We calculate the density of states near the Fermi level and formation energy of 7 crystals of space group R-3m with PBEsol, using GPAW, and collect the results in the table below.

| crystal | DOS within 0.2 eV of the Fermi level (states/eV per atom) | formation energy (eV/atom) |
|---|---|---|
| ScZrH4 | 0.25 | −0.734 |
| LiHg | 0.32 | −0.287 |
| LuYAg6 | 0.56 | −0.224 |
| AlGaCu | 0.29 | −0.149 |
| Hg2TeS | 0.52 | −0.064 |
| MgCd | 0.38 | −0.061 |
| Ag2Sb | 0.29 | 0.123 |

Of all crystals listed, Ag2Sb shows the highest formation energy, at 0.123 eV/atom, while ScZrH4 shows the lowest, at −0.734 eV/atom. We find no clear connection between the density of states near the Fermi level and the formation energy of these crystals.